For 8 crystals of space group R-3m, the density of states near the Fermi level, density, Fermi velocity and mean nearest-neighbour distance were calculated with PBEsol, using the unnamed plane-wave code, and are given in the following table.

\begin{tabular}{lrrrr}
\hline
crystal & DOS within 0.2 eV of the Fermi level (states/eV per atom) & density (g/cm³) & mean Fermi velocity (×10⁵ m/s) & mean nearest-neighbour distance (Å) \\
\hline
TiMo & 1.2 & 7.600 & 4.17 & 2.66 \\
V2CN & 0.6 & 6.159 & 3.82 & 2.03 \\
CuAuO2 & 0.5 & 8.668 & 3.42 & 1.89 \\
Ti2CN & 0.3 & 5.272 & 6.14 & 2.12 \\
CuW & 0.6 & 14.799 & 5.75 & 2.68 \\
AgAsSe2 & 0.2 & 6.881 & 5.10 & 2.73 \\
Zr2C & 0.5 & 6.412 & 3.95 & 2.28 \\
VSiO2 & 0.6 & 4.845 & 3.66 & 1.85 \\
\hline
\end{tabular}

The Fermi velocity ranges from 3.42 ×10⁵ m/s for CuAuO2 to 6.14 ×10⁵ m/s for Ti2CN. Crystals with a larger mean nearest-neighbour distance tend to have a higher Fermi velocity as well. An exception is TiMo compared with Ti2CN. Although TiMo has the larger mean nearest-neighbour distance, 2.66 Å against 2.12 Å, its Fermi velocity of 4.17 ×10⁵ m/s is lower than the 6.14 ×10⁵ m/s of Ti2CN. The mean nearest-neighbour distance hardly distinguishes TiMo from CuW (2.66 Å against 2.68 Å). The Fermi velocity, however, is 4.17 ×10⁵ m/s for TiMo and 5.75 ×10⁵ m/s for CuW.